The table below lists the degree of spin polarisation near the Fermi level, mean nearest-neighbour distance, density of states near the Fermi level and maximum atomic spin moment of 9 crystals of space group P2/m that contain iron, all calculated with PBE in GPAW 26.7.0.

```
crystal   degree of spin polarisation (%)  mean nearest-neighbour distance (Å)  DOS within 0.2 eV of the Fermi level (states/eV per atom)  max. spin moment of an atom (μB)
MnFe2Pt3                               20                                2.649                                                       0.64                             3.526
MnFe2Pd3                               51                                2.632                                                       0.61                             3.659
Fe2NiPt                                58                                2.605                                                       0.88                             2.800
Ti2FeMo                                 2                                2.568                                                       1.13                             0.842
Fe2CoCu                                54                                2.533                                                       0.85                             2.528
FeNi                                   58                                2.498                                                       0.81                             2.644
MnFe2Ni                                26                                2.473                                                       1.52                             1.878
MnFe7                                  45                                2.442                                                       0.93                             2.321
MnFe3                                  47                                2.433                                                       1.02                             2.226
```

As a rough guide, the crystals whose density of states near the Fermi level is higher are mostly the ones whose maximum atomic spin moment is smaller. The tendency does not hold for Fe2NiPt and Fe2CoCu. Although Fe2NiPt has a higher density of states near the Fermi level (0.88 states/eV per atom against 0.85 states/eV per atom), its maximum atomic spin moment (2.800 μB) is larger than that of Fe2CoCu (2.528 μB). The density of states near the Fermi level ranges from 0.61 states/eV per atom for MnFe2Pd3 up to 1.52 states/eV per atom for MnFe2Ni.